For 14 crystals that contain nitrogen, density of states near the Fermi level, Fermi velocity and mean nearest-neighbour distance were calculated with optB88-vdW using CP2K 2026.2. The results are given below. Mean atomic mass is given for reference and is fixed by the formula of each crystal.

| crystal | DOS within 0.2 eV of the Fermi level (states/eV per atom) | mean Fermi velocity (×10⁵ m/s) | mean atomic mass (u) | mean nearest-neighbour distance (Å) |
|---|---|---|---|---|
| ZrHfCN (P3m1) | 0.3 | 5.2 | 74 | 2.2954 |
| ZrNbN2 (P4/mmm) | 0.5 | 8.1 | 53 | 2.2548 |
| Nb2CN (P4/mmm) | 0.5 | 7.5 | 53 | 2.2373 |
| HfTaCN (R3m) | 0.3 | 7.6 | 96 | 2.2288 |
| TaNbN2 (P-3m1) | 0.3 | 4.1 | 75 | 2.2272 |
| NbMoN2 (P-6m2) | 0.5 | 4.7 | 54 | 2.2136 |
| MoN (NiAs type) | 0.9 | 3.3 | 55 | 2.1896 |
| ZrVCN (R3m) | 0.5 | 3.8 | 42 | 2.1723 |
| TiN (rock salt) | 0.4 | 6.9 | 31 | 2.1254 |
| HfN (zinc blende) | 0.3 | 7.4 | 96 | 2.1182 |
| NbN (zinc blende) | 0.7 | 3.6 | 53 | 2.0710 |
| GaBSbN (R3m) | 0.2 | 10.1 | 54 | 2.0384 |
| TiN (zinc blende) | 0.4 | 4.9 | 31 | 1.9904 |
| FeN (zinc blende) | 0.6 | 3.8 | 35 | 1.8330 |

Of all entries, GaBSbN shows the highest Fermi velocity (10.1 ×10⁵ m/s) and MoN the lowest (3.3 ×10⁵ m/s). Where the Fermi velocity is higher, the density of states near the Fermi level is usually lower. ZrNbN2 and TaNbN2 do not follow this tendency. ZrNbN2 has the higher Fermi velocity (8.1 ×10⁵ m/s against 4.1 ×10⁵ m/s), but its density of states near the Fermi level is higher (0.5 states/eV per atom against 0.3 states/eV per atom).